## Table of electron affinity and surface energy for films with (11-20) faces

For each of 12 films with (11-20) faces, the table gives electron affinity and surface energy. The values come from calculations with PBEsol, carried out in the unnamed plane-wave code.

```
crystal	crystal structure	film	electron affinity (eV)	surface energy (J/m²)
Cd3SeS2(11-20)	P-3m1	7.7 Å	4.95	0.597
Ga2AsN(11-20)	P3m1	3.6 Å	3.28	0.184
AlGaPN(11-20)	R3m	10.3 Å	4.40	0.363
LiTaO3(11-20)	R3c	10.3 Å	3.33	1.319
AgBr(11-20)	wurtzite	4.4 Å	3.76	0.121
Ga2SbAs(11-20)	R3m	8.3 Å	3.99	0.549
BaNiO3(11-20)	P6_3mc	11.2 Å	4.08	0.884
Si3GeSnC3(11-20)	R3m	8.4 Å	4.48	1.119
CdSnO3(11-20)	R-3	5.5 Å	5.32	1.089
Cd5SeS4(11-20)	R3m	6.2 Å	4.13	0.436
SrZnCdAs2(11-20)	P3m1	8.6 Å	3.38	0.626
MgSnAs2(11-20)	R3m	4.3 Å	4.17	0.463
```

The data give no consistent trend of surface energy with electron affinity.